## Volume per atom, Poisson's ratio and transverse speed of sound for a set of crystals that contain aluminium

Calculations with VASP at the PBEsol level furnish the volume per atom, Poisson's ratio and transverse speed of sound of the 9 crystals that contain aluminium collected in the following table.

| crystal | structure | volume per atom (Å³) | Poisson's ratio | transverse speed of sound (km/s) |
|---|---|---|---|---|
| Sc4AlN5 | C2/m | 10.66 | 0.21 | 6.1 |
| ScAl3N4 | P-43m | 11.39 | 0.31 | 4.9 |
| Al2GaF9 | P-3m1 | 12.31 | 0.27 | 4.6 |
| Al5Mo | P6_322 | 15.17 | 0.19 | 4.9 |
| AlCuRh | Pmmm | 15.71 | 0.33 | 2.8 |
| Al2TeC | P-4m2 | 18.65 | 0.31 | 3.1 |
| LaAlSi | I4_1md | 22.23 | 0.22 | 3.5 |
| Al2InAsP2 | P3m1 | 22.82 | 0.28 | 3.2 |
| Al2GaInSb4 | I-42m | 30.32 | 0.27 | 2.3 |

Taken as a whole, the table shows the transverse speed of sound decreasing as the volume per atom increases, albeit not in every case. Compare LaAlSi with AlCuRh: the volume per atom is larger for LaAlSi (22.23 Å³, against 15.71 Å³), whereas the transverse speed of sound is higher (3.5 km/s, against 2.8 km/s). The volume per atom is largest for Al2GaInSb4, with 30.32 Å³, and smallest for Sc4AlN5, with 10.66 Å³.